We calculated the effective electron mass, minimum direct gap and effective hole mass of 12 crystals that contain phosphorus with RPBE in GPAW 26.7.0, and the table summarizes the results. We took the structures as relaxed with PBEsol and did not relax them again. Unlike the other columns, the mean atomic mass follows from the chemical formula and needs no calculation.

| crystal | structure | mean atomic mass (u) | electron mass (mₑ) | minimum direct gap (eV) | hole mass (mₑ) |
|---|---|---|---|---|---|
| AlGa2P2N | Imm2 | 40 | 0.1 | 0.5 | 0.248 |
| BPC2 | P222_1 | 16 | 0.4 | 0.7 | 0.291 |
| Ga2InAsP2 | P3m1 | 65 | 0.1 | 0.9 | 0.150 |
| B2PN | P3m1 | 17 | 0.4 | 0.9 | 0.315 |
| ZnSnP2 | I-42d | 62 | 0.1 | 1.0 | 0.169 |
| AlGaInP3 | P3m1 | 51 | 0.1 | 1.3 | 0.264 |
| ScGaP2 | P3m1 | 44 | 0.8 | 1.6 | 0.342 |
| AlInP2 | P3m1 | 51 | 0.4 | 1.8 | 0.316 |
| LaPS4 | I-4 | 50 | 0.5 | 2.1 | 0.883 |
| YPS4 | I-4 | 41 | 1.4 | 2.2 | 0.600 |
| InPS4 | I-4 | 46 | 0.4 | 2.6 | 0.834 |
| Si2As3PO14 | P1 | 27 | 0.5 | 2.7 | 2.439 |

The effective hole mass and the minimum direct gap tend to go together in this table: a larger effective hole mass usually comes with a larger minimum direct gap. BPC2 and ZnSnP2 go against this trend. BPC2 has the larger effective hole mass of the two (0.291 mₑ against 0.169 mₑ), yet its minimum direct gap (0.7 eV) is smaller than that of ZnSnP2 (1.0 eV). AlGa2P2N and Ga2InAsP2 do not follow the tendency either. Although the effective hole mass of AlGa2P2N is larger (0.248 mₑ versus 0.150 mₑ), AlGa2P2N has a minimum direct gap that is smaller than that of Ga2InAsP2, 0.5 eV versus 0.9 eV. Si2As3PO14 has the largest minimum direct gap in the table (2.7 eV), and AlGa2P2N the smallest (0.5 eV).